# Table of calculated longitudinal speed of sound, elastic constant C12, lattice parameter a and Debye temperature: crystals of space group P3m1 that contain nitrogen

This table gives calculated values, not measured ones: the longitudinal speed of sound, elastic constant C12, lattice parameter a and Debye temperature of 17 crystals of space group P3m1 that contain nitrogen, obtained with PET-OMat-S in UPET 0.3.1.

```
crystal	longitudinal speed of sound (km/s)	C12 (GPa)	a (Å)	elastic Debye temperature (K)
AlInB4N6	10.22	119.6	2.808	1016
GaBN2	8.69	172.3	2.908	774
CrMoCN	8.55	132.6	2.831	789
TiNbVN3	8.14	169.7	3.010	672
Ta3Nb5N8	7.64	188.1	2.969	670
Sc4AlGa3N8	7.47	99.9	3.350	552
Ta2Mo3CN4	7.23	205.4	2.920	612
HfNbAlN3	6.87	173.2	3.079	578
AlGa2PN2	6.85	64.4	3.404	533
ZrHfNbN3	6.57	157.4	3.221	520
ZrHfCN	6.52	132.3	3.229	544
Hf2NbMoN4	6.43	131.0	3.028	528
ZrHf2TiC2N2	6.40	133.7	3.176	534
Al4In4AsN7	6.13	85.8	3.434	441
Y4AlGa3N8	6.08	74.5	3.485	406
TaNbN	5.49	136.6	3.116	380
Ga3As2N	4.76	53.9	3.805	320
```

A larger lattice parameter a tends to go with a lower Debye temperature in this table. Counter to this tendency, the Debye temperature of AlGa2PN2 (533 K) is higher than that of TaNbN (380 K), even though the lattice parameter a of AlGa2PN2 is larger (3.404 Å vs 3.116 Å). Among the 5 crystals that contain gallium, the mean lattice parameter a is 3.390 Å, against 3.068 Å for all other entries.